Below are 8 films with (10-10) faces with their ionisation energy and band gap. All values were calculated with HSE03 in VASP. The structures had already been relaxed with PBEsol before any of these calculations.

```
crystal         crystal structure              film  ionisation energy (eV)  band gap (eV)
MgO(10-10)               wurtzite            11.4 Å                     6.4          4.093
AlAs(10-10)              wurtzite             6.9 Å                     5.7          2.068
CdTe(10-10)              wurtzite             4.0 Å                     5.6          2.380
SiC(10-10)                 P6_3mc  10.7 Å, H-capped                     5.5          3.328
HgTe(10-10)              wurtzite            12.0 Å                     5.1          0.831
InAs(10-10)              wurtzite            14.9 Å                     5.1          0.923
Pb3SeS2(10-10)              P-3m1            11.0 Å                     5.1          1.152
CuH(10-10)               wurtzite            12.2 Å                     5.0          1.210
```

In most cases a higher ionisation energy goes with a larger band gap, although there are exceptions. Take AlAs(10-10) and SiC(10-10), which do not fit: the ionisation energy of AlAs(10-10) is higher (5.7 eV, against 5.5 eV for SiC(10-10)), whilst its band gap is smaller (2.068 eV, against 3.328 eV). MgO(10-10) has the largest band gap in the table, at 4.093 eV, and HgTe(10-10) the smallest, at 0.831 eV.